Calculated lattice parameter a and density of crystals of space group Pm

Given below: lattice parameter a and density of 7 crystals of space group Pm. All values were calculated with RPBE, using VASP 6.6.1.

```
crystal,a (Å),density (g/cm³)
Ni2PdSi4Ge,5.3106,5.51
Ni3Pt3SiGe2,6.3901,12.18
AlGa2InPN3,5.7226,4.91
Al4As3P,6.6219,3.24
Ni2PdIrSi4,5.4086,7.92
Ni2PdPtSi4,5.4481,7.85
ZrTi3Si4,5.1287,4.51
```

Of all entries, Al4As3P has the largest lattice parameter a and ZrTi3Si4 the smallest: 6.6219 Å and 5.1287 Å. In this table, density and lattice parameter a show no clear relation.